Using SevenNet and the SevenNet-0 method, we computed the Young's modulus, density and elastic constant C44 for 13 crystals of four elements, and the table gathers them in one place.

\begin{tabular}{lrrr}
\hline
crystal & Young's modulus (GPa) & density (g/cm³) & C44 (GPa) \\
\hline
Cs2Ga2SO3 (R-3m) & 58.00 & 4.4 & 14.3 \\
LuScPCl (R3m) & 59.11 & 6.0 & 30.9 \\
LiYRhSb (F-43m) & 61.88 & 7.2 & 41.3 \\
YInCd2O5 (P6\_3/mmc) & 88.92 & 6.0 & 28.3 \\
CaMoSnO6 (P312) & 91.33 & 4.7 & 32.2 \\
MnAl4CoNi4 (P4mm) & 100.48 & 6.3 & 69.0 \\
Ta3Cr2WC6 (P3) & 103.53 & 11.3 & 54.1 \\
TiCrPb2O6 (P4/mmm) & 139.62 & 8.2 & 73.2 \\
LaYSc2O6 (R3) & 141.72 & 4.6 & 40.0 \\
TaWMoP3 (R3) & 176.79 & 10.2 & 97.8 \\
Li2NbVO6 (R-3) & 180.84 & 4.1 & 77.3 \\
MnFe2NiPt2 (P4/mmm) & 186.49 & 13.8 & 58.3 \\
ZrSnPb2O6 (P4/mmm) & 192.13 & 8.3 & 61.4 \\
\hline
\end{tabular}

No crystal here exceeds TaWMoP3 in elastic constant C44, which reaches 97.8 GPa, and none falls below Cs2Ga2SO3, at 14.3 GPa. The Young's modulus and the elastic constant C44 are broadly linked, in that crystals with a higher Young's modulus mostly show a higher elastic constant C44. Compare LaYSc2O6 and MnAl4CoNi4: the Young's modulus is higher for LaYSc2O6 (141.72 GPa, against 100.48 GPa), while the elastic constant C44 is lower (40.0 GPa, against 69.0 GPa). MnFe2NiPt2 and TiCrPb2O6 also go against the trend. Although MnFe2NiPt2 has the higher Young's modulus of the two (186.49 GPa versus 139.62 GPa), the elastic constant C44 of MnFe2NiPt2 is lower: 58.3 GPa, compared with 73.2 GPa for TiCrPb2O6.